Crystals of space group Pnma that contain fluorine: lattice parameter a and minimum direct gap

We used GPAW with PBE to calculate the lattice parameter a and minimum direct gap of 9 crystals of space group Pnma that contain fluorine. The table shows what came out. Unlike the other columns, the mean atomic mass is taken from the formula and not from the calculations.

```
crystal,mean atomic mass (u),a (Å),minimum direct gap (eV)
CdF2,50.14,5.8523,2.84
NaZnF3,29.07,5.6696,3.75
LiZnF3,25.86,5.3219,4.00
GeF2,36.88,6.7928,4.00
PbF2,81.73,6.5713,4.53
MgF2,20.77,5.1452,6.12
BaF2,58.44,6.8110,6.93
CaF2,26.02,6.0116,7.45
YF3,36.48,6.1676,7.71
```

When we compare the lattice parameter a with the mean atomic mass, we see that a larger lattice parameter a usually comes with a higher mean atomic mass. One case that goes against this is YF3 compared with CdF2. With a lattice parameter a of 6.1676 Å against 5.8523 Å, YF3 has the larger lattice parameter a, but its mean atomic mass of 36.48 u is lower than the 50.14 u of CdF2. BaF2 comes out with the largest lattice parameter a in the table, 6.8110 Å, while MgF2 has the smallest, 5.1452 Å.